For 12 crystals that contain silicon, the mean nearest-neighbour distance and density of states near the Fermi level were calculated with r2SCAN using VASP. The results are tabulated below. Unlike the other columns, the mean atomic mass followed directly from the formula.

```
crystal      structure  mean nearest-neighbour distance (Å)  mean atomic mass (u)  DOS within 0.2 eV of the Fermi level (states/eV per atom)
SiSn2C5           P3m1                               1.7800                  40.7                                                       0.22
MgSi2B2           Pnnm                               2.0866                  20.4                                                       0.19
Si4C             I-4m2                               2.1253                  24.9                                                       0.06
TaSi3Ge3C         P3m1                               2.2203                  61.9                                                       0.26
SiPb2C              Cm                               2.2340                 113.6                                                       0.34
CoNiPtSi3         Pmm2                               2.3200                  66.2                                                       0.52
Co2Pt2SiGe3         Pm                               2.3496                  94.3                                                       0.18
HfCoIrSi2         Cmme                               2.3847                  97.2                                                       0.34
CoNi3SiPb3          Pm                               2.4153                 110.6                                                       0.47
NiRuSi           P-62m                               2.4258                  62.6                                                       1.02
Zr3CoNi2Si3       P3m1                               2.4591                  59.4                                                       0.54
Hf2TaNbSi4        Pmmm                               2.6315                  92.9                                                       0.42
```

In most cases, a crystal with a larger mean nearest-neighbour distance also showed a higher density of states near the Fermi level. Co2Pt2SiGe3 and TaSi3Ge3C were one exception. Although Co2Pt2SiGe3 had the larger mean nearest-neighbour distance (2.3496 Å, against 2.2203 Å for TaSi3Ge3C), its density of states near the Fermi level of 0.18 states/eV per atom was lower than the 0.26 states/eV per atom of TaSi3Ge3C. Hf2TaNbSi4 came out with the largest mean nearest-neighbour distance (2.6315 Å), while SiSn2C5 had the smallest mean nearest-neighbour distance (1.7800 Å). Although the mean nearest-neighbour distance was almost equal for NiRuSi and Zr3CoNi2Si3 (2.4258 Å, 2.4591 Å), the density of states near the Fermi level was 1.02 states/eV per atom for NiRuSi and 0.54 states/eV per atom for Zr3CoNi2Si3.